Calculated values of effective hole mass and band gap for crystals that contain oxygen

For 6 crystals that contain oxygen, we calculated the effective hole mass and band gap with MS2, using VASP 6.6.1. The results are given below. The calculations start from structures previously relaxed with PBEsol. No calculation enters the mean atomic mass, which is fixed by the chemical formula.

```
crystal           hole mass (mₑ)  band gap (eV)  mean atomic mass (u)
LaTaO4 (P-4m2)               5.0           2.19                  64.0
TaVO4 (P-4m2)                2.9           0.85                  49.3
Sc2O3 (C2/m)                 2.5           4.23                  27.6
HfTi2SnO8 (P3m1)             1.6           4.14                  43.4
GeSn3O8 (C2/m)               1.4           1.26                  46.4
TiSnPb2O6 (Pmm2)             0.6           2.37                  67.7
```

In this table, the band gap and the effective hole mass vary largely independently of each other. For the 3 crystals that contain tin, the mean effective hole mass is 1.2 mₑ. The remaining crystals average 3.5 mₑ. The effective hole mass is largest for LaTaO4 (5.0 mₑ) and smallest for TiSnPb2O6 (0.6 mₑ).